# Crystals that contain sulfur: formation energy and mean nearest-neighbour distance

This entry collects the formation energy and mean nearest-neighbour distance of 14 crystals that contain sulfur. All values come from MACE-MPA-0+D3(BJ) calculations run in MACE 0.3.16.

```json
[
  {"crystal": "Li3Al2GaS6", "structure": "C2", "formation energy (eV/atom)": -1.088, "mean nearest-neighbour distance (Å)": 2.3238},
  {"crystal": "In2CdS4", "structure": "I-4", "formation energy (eV/atom)": -0.671, "mean nearest-neighbour distance (Å)": 2.4923},
  {"crystal": "ZrTiSn2S8", "structure": "P2", "formation energy (eV/atom)": -0.978, "mean nearest-neighbour distance (Å)": 2.4946},
  {"crystal": "Na2S", "structure": "antifluorite", "formation energy (eV/atom)": -1.188, "mean nearest-neighbour distance (Å)": 2.7999},
  {"crystal": "CaSn3S4", "structure": "Pm-3m", "formation energy (eV/atom)": -0.977, "mean nearest-neighbour distance (Å)": 2.8836},
  {"crystal": "SiGe3S8", "structure": "I-42m", "formation energy (eV/atom)": -0.455, "mean nearest-neighbour distance (Å)": 2.2053},
  {"crystal": "W2MoS6", "structure": "Cm", "formation energy (eV/atom)": -0.971, "mean nearest-neighbour distance (Å)": 2.4061},
  {"crystal": "Ga4Se3S", "structure": "Cm", "formation energy (eV/atom)": -0.629, "mean nearest-neighbour distance (Å)": 2.4152},
  {"crystal": "Sn4Se3S5", "structure": "Pm", "formation energy (eV/atom)": -0.496, "mean nearest-neighbour distance (Å)": 2.6072},
  {"crystal": "WMoSe2S2", "structure": "Pm", "formation energy (eV/atom)": -0.806, "mean nearest-neighbour distance (Å)": 2.4485},
  {"crystal": "In8SeS7", "structure": "R3m", "formation energy (eV/atom)": -0.597, "mean nearest-neighbour distance (Å)": 2.5421},
  {"crystal": "In4TeSe2S", "structure": "P3m1", "formation energy (eV/atom)": -0.447, "mean nearest-neighbour distance (Å)": 2.6750},
  {"crystal": "SI2O6", "structure": "C2/c", "formation energy (eV/atom)": -1.028, "mean nearest-neighbour distance (Å)": 1.7153},
  {"crystal": "CaSn3SeS3", "structure": "P4/mmm", "formation energy (eV/atom)": -0.950, "mean nearest-neighbour distance (Å)": 2.9083}
]
```

The largest mean nearest-neighbour distance in the set belongs to CaSn3SeS3 (2.9083 Å), and the smallest belongs to SI2O6 (1.7153 Å). The formation energy and the mean nearest-neighbour distance show no clear relation in this table.